Calculated net spin moment per atom outside the frozen 4f shells and volume per atom of crystals of space group P6_3/mmc that contain carbon

For 11 crystals of space group P6_3/mmc that contain carbon, the net spin moment per atom outside the frozen 4f shells and volume per atom given in the table were obtained from PBE calculations performed with VASP. The column of mean atomic masses is derived from the formulas and is not a result of the calculations.

```
crystal     mean atomic mass (u)  net moment per atom, without frozen 4f (μB)  volume per atom (Å³)
Tb6Zr3Cr4C                 103.4                                        0.393                 22.28
Sm3Fe3B2C3                  61.5                                        0.314                 14.29
Dy3Mn7BC                    74.6                                        0.769                 14.25
Er3Cr7BC                    74.0                                        0.002                 14.03
Tb3Fe7C2                    74.3                                        0.816                 13.36
Sm3Co7C2                    74.0                                        0.015                 13.17
Er3Fe7C2                    76.4                                        0.820                 13.08
Tm3Fe7C2                    76.8                                        0.821                 13.02
SmVC2                       56.3                                        0.000                 12.79
ErFe3BC2                    52.8                                        0.369                 10.96
ErFe3C3                     53.0                                        0.000                 10.69
```

The net spin moment per atom outside the frozen 4f shells and the mean atomic mass tend to increase together, so that crystals whose net spin moment per atom outside the frozen 4f shells is larger mostly show a higher mean atomic mass. Not all pairs follow the trend. For ErFe3BC2, the net spin moment per atom outside the frozen 4f shells is larger than for Er3Cr7BC (0.369 μB against 0.002 μB), while the mean atomic mass of ErFe3BC2 (52.8 u) is lower than that of Er3Cr7BC (74.0 u). An additional exception appears for Tb3Fe7C2 and Tb6Zr3Cr4C, where the larger net spin moment per atom outside the frozen 4f shells belongs to Tb3Fe7C2 (0.816 μB, as opposed to 0.393 μB) even though the mean atomic mass of Tb3Fe7C2 is lower (74.3 u compared with 103.4 u).